**Table of maximum shift of a host atom and defect formation energy for point defects in crystals that contain tellurium**

The table lists the maximum shift of a host atom and defect formation energy of 17 point defects in crystals that contain tellurium, calculated with PET-OMat-S+D3(BJ) in UPET.

```
crystal      crystal structure                                                                              defect  max. shift of a host atom (Å)  defect formation energy (eV)
Cs4CdHgTe2                R-3m         Cd-on-Hg antisite, −2% biaxial strain in the (0001) plane, cell of 32 atoms                          0.014                           0.6
Sb2Te2Se                  R-3m         Te-on-Se antisite, +2% biaxial strain in the (0001) plane, cell of 35 atoms                          0.069                           0.4
Ga2TeSe                   P3m1                                                   Cu interstitial, cell of 49 atoms                          0.086                           1.1
Sb2Te3                    R-3m  Te vacancy (3-fold site), +3% biaxial strain in the (0001) plane, cell of 34 atoms                          0.149                           1.4
BiSbTe3                    R3m                                         Te vacancy (next to 3 Sb), cell of 34 atoms                          0.163                           1.5
Ga3InTe2Se2               P3m1                                                 Ga-on-In antisite, cell of 32 atoms                          0.199                          −0.2
Sb2TeSeS                   R3m                                   Se-on-Sb antisite (6-fold site), cell of 35 atoms                          0.206                           1.3
MnZnTe2                  P-4m2                                                        Mn vacancy, cell of 31 atoms                          0.229                           0.7
BiSb3Te5S                   Cm                                          Te vacancy (site 1 of 5), cell of 29 atoms                          0.252                           1.4
GaInTe2                      –                           In-on-Te antisite (next to 3 Ga), sheet, cell of 36 atoms                          0.289                           1.9
MgZnCd3Te5                 R3m                         Zn-on-Te antisite (next to 3 Cd and 1 Zn), cell of 30 atoms                          0.309                           3.1
Ga2In2TeSe3               P3m1                Te vacancy, −3% biaxial strain in the (0001) plane, cell of 31 atoms                          0.374                           0.5
In2CdTe4                   I-4                                                   Cd interstitial, cell of 36 atoms                          0.423                           0.4
Sb2Te2S                    R3m                                    S-on-Sb antisite (3-fold site), cell of 35 atoms                          0.428                           1.4
Ga4TeSe3                  P3m1                                                    H interstitial, cell of 33 atoms                          0.481                           0.8
Zn3Cd3Te5Se               P3m1                                   Cd-on-Te antisite (site 5 of 5), cell of 36 atoms                          0.830                           2.4
Zn3Hg3TeSe5               P3m1                                                   Hg interstitial, cell of 37 atoms                          1.724                           0.6
```

Maximum shift of a host atom and defect formation energy show no consistent trend with respect to each other here.

Defect energies are for neutral defects, with atoms exchanged against the pure elements.